# Density, density of states near the Fermi level and volume per atom of crystals that contain gold

For this table we took 7 crystals that contain gold and ran PBEsol calculations in GPAW to get their density, density of states near the Fermi level and volume per atom. We did not compute the mean atomic mass. We just read it off the chemical formula.

| crystal | structure | density (g/cm³) | DOS within 0.2 eV of the Fermi level (states/eV per atom) | mean atomic mass (u) | volume per atom (Å³) |
|---|---|---|---|---|---|
| Mg6CuAu | P4/mmm | 4.559 | 0.34 | 50.79 | 18.503 |
| Zn2AuIrGe2 | R3m | 10.463 | 0.41 | 110.87 | 17.596 |
| Au6Si2B | P-62m | 14.130 | 0.29 | 138.76 | 16.306 |
| In2Au | CdI2 type | 10.550 | 0.36 | 142.20 | 22.382 |
| CuAu2Sn | Heusler | 13.777 | 0.27 | 144.05 | 17.362 |
| AuBiTe2 | R3m | 9.814 | 0.57 | 165.29 | 27.966 |
| AgAu2 | P6_3/mmc | 16.022 | 0.25 | 167.27 | 17.336 |

Of all the crystals, AuBiTe2 had the largest volume per atom, 27.966 Å³, and Au6Si2B had the smallest volume per atom, 16.306 Å³. We saw density of states near the Fermi level follow volume per atom in the main, so that a larger volume per atom usually went with a higher density of states near the Fermi level. One exception was Mg6CuAu against Zn2AuIrGe2. Mg6CuAu had the larger volume per atom (18.503 Å³ against 17.596 Å³), yet its density of states near the Fermi level was lower, 0.34 states/eV per atom against 0.41 states/eV per atom. Zn2AuIrGe2 and AgAu2 had nearly the same volume per atom, 17.596 Å³ and 17.336 Å³, but clearly different densities of states near the Fermi level, 0.41 states/eV per atom and 0.25 states/eV per atom.